## Survey of crystals that contain sulfur: mean nearest-neighbour distance and density

This table gives calculated mean nearest-neighbour distance and density for 17 crystals that contain sulfur. The method is PBE+D3(BJ), and the program is VASP. The column of mean atomic masses is derived from the formulas rather than computed.

```
crystal      structure  mean nearest-neighbour distance (Å)  mean atomic mass (u)  density (g/cm³)
Pt2Se3S             Cm                                 2.47                 109.9             9.51
Re4Te3S5            Pm                                 2.46                 107.3             9.00
Re2SeS3            R3m                                 2.41                  91.3             8.68
HfReTe2S2         P3m1                                 2.57                 114.0             8.42
HfPt2TeSeS4         Cm                                 2.45                 100.4             7.94
TaReW2S8          Pmm2                                 2.41                  82.6             7.91
W3SnSe2S6           Pm                                 2.45                  85.0             7.28
VWMo2S3O5           Cm                                 2.10                  50.2             6.06
Sb2TeSeS           R3m                                 2.82                  96.4             5.95
Sn4TeSe6S           Pm                                 2.72                  92.4             5.88
Fe3Se2S           P3m1                                 2.24                  59.6             5.77
SiSn3Se6S2       P-3m1                                 2.63                  76.8             5.40
ZrHf2NbS8        P-3m1                                 2.52                  66.5             5.32
Ge4TeSe3S4        P3m1                                 2.51                  65.3             5.12
ZrSeS             C2/m                                 2.59                  67.4             4.84
Zr2HfTiS8         Amm2                                 2.42                  55.4             4.18
SeS3            Cmc2_1                                 2.15                  43.8             3.44
```

The highest density belongs to Pt2Se3S (9.51 g/cm³), the lowest density to SeS3 (3.44 g/cm³). As a rule, though not without exceptions, a higher mean atomic mass goes with a higher density in this table.

The tendency does not hold for ZrSeS and VWMo2S3O5. The mean atomic mass of ZrSeS is higher (67.4 u against 50.2 u), but its density is lower (4.84 g/cm³ against 6.06 g/cm³). For ZrSeS the mean atomic mass is larger than for VWMo2S3O5, but the volume per atom is larger still, 23.15 Å³ against 13.76 Å³. Density being mean atomic mass over volume per atom, ZrSeS ends up the less dense crystal. Sb2TeSeS and TaReW2S8 also break the trend. The mean atomic mass of Sb2TeSeS is higher (96.4 u vs. 82.6 u), but its density is lower (5.95 g/cm³ vs. 7.91 g/cm³). Sb2TeSeS is less dense than TaReW2S8 although its atoms are heavier. The reason is volume: each atom of Sb2TeSeS takes up 26.92 Å³, against 17.33 Å³ for TaReW2S8. Density is mean atomic mass over volume per atom, so the extra room outweighs the extra mass. With almost equal mean atomic masses (91.3 u and 92.4 u), Re2SeS3 and Sn4TeSe6S still differ clearly in density, at 8.68 g/cm³ and 5.88 g/cm³. For the density, the mean is 8.50 g/cm³ over the 4 crystals that contain rhenium and 5.90 g/cm³ over all others. Calculations of this kind do not show whether all of these crystals can be made. Some of them exist only on paper.